PET-MAD-S 1.6+D3(BJ) calculations performed in UPET 0.3.1 provide the elastic constant C11, maximum zone-centre phonon frequency without LO shift, lattice parameter a and minimum optical phonon frequency of the 9 crystals of space group P3m1 collected here.

| crystal | C11 (GPa) | max. phonon at Γ, no LO shift (cm⁻¹) | a (Å) | min. optical phonon at Γ (cm⁻¹) |
|---|---|---|---|---|
| GaAlN2 | 372.29 | 719.95 | 3.135 | 190 |
| YAlInN3 | 352.61 | 673.40 | 3.216 | 120 |
| Be3CdSeS3 | 131.77 | 655.30 | 3.622 | 50 |
| AlGaTe2 | 75.36 | 394.08 | 4.078 | 12 |
| Sn4SeS7 | 127.34 | 368.34 | 3.681 | 19 |
| Mg2TeS | 72.03 | 353.90 | 4.250 | 69 |
| Ga8Te2Se5S | 91.97 | 316.38 | 3.811 | 13 |
| HfSeS | 129.57 | 302.21 | 3.693 | 122 |
| GaInTeSe | 71.06 | 257.50 | 4.042 | 19 |

A higher elastic constant C11 is, for most entries, accompanied by a smaller lattice parameter a. Compared with GaInTeSe, AlGaTe2 combines a higher elastic constant C11 (75.36 GPa versus 71.06 GPa) with a larger lattice parameter a (4.078 Å versus 4.042 Å), contrary to the tendency stated above. The largest lattice parameter a in the table belongs to Mg2TeS (4.250 Å), the smallest lattice parameter a to GaAlN2 (3.135 Å).